**Distance to the site's neighbours, change in volume per atom and maximum gap near the Fermi level for yttrium-doped crystals**

Here we look at 11 yttrium-doped crystals. Their distance to the site's neighbours, change in volume per atom and maximum gap near the Fermi level were calculated with r2SCAN, using the unnamed code, and are collected in the table.

| crystal | crystal structure | defect | mean distance to neighbours (Å) | change in volume (%) | max. gap near the Fermi level (eV) |
|---|---|---|---|---|---|
| BaSrHfTiO6 | F-43m | Y-doped, cell of 40 atoms | 2.7335 | -1.23 | 3.167 |
| CaSc2O4 | Cmcm | Y-doped, cell of 42 atoms | 2.3384 | -0.32 | 3.206 |
| CsCaH3 | R-3m | Y-doped, −1% biaxial strain in the (111) plane, cell of 35 atoms | 2.1918 | -0.25 | 3.220 |
| Sc4C3 | I-43d | Y-doped, cell of 56 atoms | 2.3825 | 1.08 | 0.589 |
| ScN | rock salt | Y-doped, cell of 54 atoms | 2.3252 | 1.12 | 0.340 |
| Sc2S3 | Fddd | Y-doped, cell of 40 atoms | 2.6898 | 1.28 | 1.386 |
| Zr2HfTiO8 | C222 | Y-doped, cell of 36 atoms | 2.2366 | 1.72 | 2.800 |
| ZrO2 | Pca2_1 | Y-doped, cell of 24 atoms | 2.3070 | 2.58 | 3.899 |
| MgO2 | Pa-3 | Y-doped, cell of 48 atoms | 2.2454 | 2.97 | 3.288 |
| Mg2Zn3CdO6 | Cm | Y-doped, cell of 36 atoms | 2.1376 | 3.20 | 1.553 |
| SrTiO3 | cubic perovskite | Y-doped, cell of 40 atoms | 2.1252 | 4.66 | 2.266 |

The largest distance to the site's neighbours in the table is that of Y-doped BaSrHfTiO6, at 2.7335 Å. At the other end stands Y-doped SrTiO3, with 2.1252 Å. On the whole, the change in volume per atom decreases as the distance to the site's neighbours increases. A case that runs against it is Y-doped Sc2S3, whose distance to the site's neighbours of 2.6898 Å exceeds the 2.1918 Å of Y-doped CsCaH3, while its change in volume per atom of 1.28 % is larger than the value for Y-doped CsCaH3, -0.25 %.